### Crystals of space group Cm: calculated effective electron mass, effective hole mass and band gap

For 6 crystals of space group Cm, we calculated the effective electron mass, effective hole mass and band gap with rSCAN, using GPAW, and collect the results in the following table. We did not relax the structures again. They had already been relaxed with PBEsol. The mean atomic mass in the table is not a result of the calculations. It follows directly from the chemical formula.

```
crystal,electron mass (mₑ),mean atomic mass (u),hole mass (mₑ),band gap (eV)
Ga4SbAs2P,0.07,73,0.120,0.396
Ba3HfAl2O8,0.53,55,1.875,3.231
Al3GaInBP6,0.27,39,0.354,0.698
Al3InB2P6,0.35,34,0.403,0.600
KPH2SO3,0.45,19,6.848,5.275
NaLiSi4N6,0.46,19,2.295,5.208
```

In most cases, a larger effective hole mass goes together with a larger band gap. A comparison of Al3InB2P6 with Al3GaInBP6 runs against this tendency: Al3InB2P6 has a larger effective hole mass (0.403 mₑ against 0.354 mₑ), and yet its band gap, 0.600 eV, is smaller than the 0.698 eV of Al3GaInBP6.

Among the crystals in the table, KPH2SO3 has the largest effective hole mass (6.848 mₑ) and Ga4SbAs2P has the smallest effective hole mass (0.120 mₑ). For the 3 crystals that contain aluminium, the mean effective hole mass comes to 0.877 mₑ. The other crystals give a mean of 3.088 mₑ.